### Computed formation energy, density and minimum direct gap of crystals of space group Cmcm

Listed are 10 crystals of space group Cmcm with their formation energy, density and minimum direct gap, as calculated in the unnamed plane-wave code with r2SCAN.

| crystal | formation energy (eV/atom) | density (g/cm³) | minimum direct gap (eV) |
|---|---|---|---|
| BiSbSe4 | −0.08 | 5.12 | 0.5 |
| BiPSe4 | −0.13 | 4.94 | 0.6 |
| BiPS4 | −0.31 | 3.88 | 1.7 |
| TlPbI3 | −0.91 | 6.23 | 2.5 |
| YAl2N3 | −1.26 | 4.72 | 2.5 |
| K2PbO3 | −1.36 | 4.91 | 1.7 |
| BiPO4 | −2.09 | 6.26 | 4.6 |
| MgGeO3 | −2.21 | 5.29 | 3.7 |
| CaSO4 | −2.40 | 2.97 | 7.4 |
| Ba2SrO3 | −2.78 | 5.88 | 3.1 |

In minimum direct gap, the table spanned 0.5 eV (BiSbSe4) to 7.4 eV (CaSO4). In most pairs of crystals, the one with the larger minimum direct gap had the lower formation energy. Against this tendency, TlPbI3 had a larger minimum direct gap than K2PbO3 (2.5 eV and 1.7 eV) but a higher formation energy (−0.91 eV/atom and −1.36 eV/atom).